The table lists the density, volume per atom and shortest interatomic distance of 10 crystals of space group Pnma, calculated with PBE in the unnamed plane-wave code.

| crystal | density (g/cm³) | volume per atom (Å³) | shortest distance (Å) |
|---|---|---|---|
| PtGe | 13.2 | 16.9 | 2.51 |
| Rh2Ge | 10.8 | 14.2 | 2.50 |
| HfSi | 10.0 | 17.2 | 2.47 |
| NiGe | 7.9 | 13.7 | 2.35 |
| Co2Si | 7.6 | 10.6 | 2.29 |
| Ni2Si | 7.3 | 11.1 | 2.31 |
| ZrGe | 7.2 | 19.0 | 2.67 |
| NiSi | 5.9 | 12.2 | 2.29 |
| GaN | 5.1 | 13.5 | 1.90 |
| SiC | 2.8 | 12.0 | 1.84 |

Of the crystals in the table, ZrGe has the largest volume per atom (19.0 Å³) and Co2Si has the smallest volume per atom (10.6 Å³). As a tendency, a larger volume per atom goes with a larger shortest interatomic distance. A few crystals may depart from it.

An exception can be seen in GaN and Ni2Si. With a volume per atom of 13.5 Å³ against 11.1 Å³, GaN has the larger volume per atom, and still its shortest interatomic distance is smaller: 1.90 Å against 2.31 Å for Ni2Si. Another case is SiC against Co2Si. With 12.0 Å³, SiC has a larger volume per atom than Co2Si, which has 10.6 Å³. Even so, the shortest interatomic distance of SiC, 1.84 Å, is smaller than that of Co2Si, 2.29 Å. If we take only the 4 crystals that contain germanium, the mean volume per atom is 15.9 Å³. The crystals outside this group give a mean of 12.8 Å³.

PBE usually gives volumes slightly larger than measured, and so densities slightly too low.